Band gaps in a set of crystals of space group C2/m that contain nitrogen

For this report, the band gaps of 10 crystals of space group C2/m that contain nitrogen were calculated with AM05 using Quantum ESPRESSO, and the results are collected in the following table. The crystal structures used here had already been relaxed with PBEsol before these calculations were carried out. While the other values come from the calculations, the mean atomic mass is fixed by the formula of each crystal.

```
crystal    mean atomic mass (u)  band gap (eV)
Ta2Ru2CN3                  77.3           0.00
Ta2Nb2CN3                  75.2           0.00
Hf2TiN3                    74.5           0.00
Hf4Cr3N7                   69.1           0.00
Sr2HfSnN4                  66.1           1.09
Sr2ZrHfN4                  62.6           0.20
Zr4Cr3N7                   44.2           0.00
YSc2InN4                   43.7           0.86
Sc2InN3                    41.1           1.03
YAl2InN4                   39.2           1.87
```

Among the 3 crystals that contain indium, the band gap averages 1.25 eV, whereas the other crystals average 0.18 eV. Crystals with a larger band gap tend to have a lower mean atomic mass, although this is a general tendency and not a strict rule. An example that breaks the trend is Sr2HfSnN4, whose band gap of 1.09 eV is larger than the 0.00 eV of Zr4Cr3N7, but whose mean atomic mass of 66.1 u is higher than the 44.2 u of Zr4Cr3N7.